# Crystals that contain silver: calculated densities of states near the Fermi level

I ran PBE calculations in SIESTA 5.4.2 for 18 crystals that contain silver, and the table gives the densities of states near the Fermi level that came out of them. For the structures themselves I relied on a prior relaxation with PBEsol. The column for mean atomic mass needs no calculation. It follows from the formula of each crystal.

| crystal | structure | mean atomic mass (u) | DOS within 0.2 eV of the Fermi level (states/eV per atom) |
|---|---|---|---|
| TiAgRu2 | P4/mmm | 89.47 | 1.16 |
| AgW4 | I4/mmm | 168.65 | 0.88 |
| BaLaAg4 | F-43m | 117.95 | 0.86 |
| AgMo | Pmma | 101.91 | 0.82 |
| AgMo3 | Pm-3n | 98.93 | 0.79 |
| LaCoAgSi2 | I-4m2 | 72.38 | 0.72 |
| TiAg2Au | P4/mmm | 115.14 | 0.67 |
| AgSi2 | I4/mcm | 54.68 | 0.41 |
| AlNiCuAg | P4mm | 64.27 | 0.38 |
| ScV2AgO6 | I-42m | 35.07 | 0.37 |
| AgPdSn | I4/mmm | 111.00 | 0.33 |
| Ag2AuSb | P-3m1 | 133.62 | 0.32 |
| MgAg5P | P4/mmm | 84.95 | 0.31 |
| ZrAgGe | I4/mmm | 90.57 | 0.28 |
| La2Al6AgAu | P4mm | 74.46 | 0.25 |
| HfAgGe | I4/mmm | 119.66 | 0.25 |
| Ag3Au | Pmmn | 130.15 | 0.23 |
| InAg2 | P6_3/mmc | 110.19 | 0.23 |

The mean atomic mass and the density of states near the Fermi level do not appear to be related in any clear way here. In mean atomic mass, BaLaAg4 and HfAgGe are nearly twins (117.95 u and 119.66 u). In density of states near the Fermi level they are not, with 0.86 states/eV per atom for BaLaAg4 and 0.25 states/eV per atom for HfAgGe.